The table lists 11 films that contain tellurium. For each crystal it gives the ionisation energy and electron affinity. All values were calculated with WC in GPAW. The structures used here come from a relaxation with PBE.

```json
[
  {"crystal": "BiSbTe2Se(010)", "crystal structure": "Cm", "film": "4.2 Å", "ionisation energy (eV)": 4.825, "electron affinity (eV)": 3.4},
  {"crystal": "ZnTe(11-20)", "crystal structure": "wurtzite", "film": "8.7 Å", "ionisation energy (eV)": 5.422, "electron affinity (eV)": 3.5},
  {"crystal": "MgZn2CdTe4(010)", "crystal structure": "Cm", "film": "6.7 Å", "ionisation energy (eV)": 5.390, "electron affinity (eV)": 3.6},
  {"crystal": "Pb2TeS(11-20)", "crystal structure": "R-3m", "film": "8.9 Å", "ionisation energy (eV)": 4.805, "electron affinity (eV)": 3.6},
  {"crystal": "GeSn2Te2Se(11-20)", "crystal structure": "P3m1", "film": "4.3 Å", "ionisation energy (eV)": 4.743, "electron affinity (eV)": 3.7},
  {"crystal": "Ge2Sb2Te5(010)", "crystal structure": "Cm", "film": "6.1 Å", "ionisation energy (eV)": 4.515, "electron affinity (eV)": 3.8},
  {"crystal": "TeO2(001)", "crystal structure": "P2_12_12_1", "film": "17.6 Å", "ionisation energy (eV)": 6.966, "electron affinity (eV)": 4.0},
  {"crystal": "CdTe(10-10)", "crystal structure": "wurtzite", "film": "12.1 Å", "ionisation energy (eV)": 5.346, "electron affinity (eV)": 4.2},
  {"crystal": "GaAuTeS(11-20)", "crystal structure": "R3m", "film": "8.5 Å", "ionisation energy (eV)": 5.324, "electron affinity (eV)": 4.2},
  {"crystal": "TlBiTe2(10-10)", "crystal structure": "R-3m", "film": "7.9 Å", "ionisation energy (eV)": 4.522, "electron affinity (eV)": 4.4},
  {"crystal": "InTe(100)", "crystal structure": "I4/mcm", "film": "12.9 Å", "ionisation energy (eV)": 4.978, "electron affinity (eV)": 4.7}
]
```

Knowing the electron affinity does not help to predict the ionisation energy for these crystals.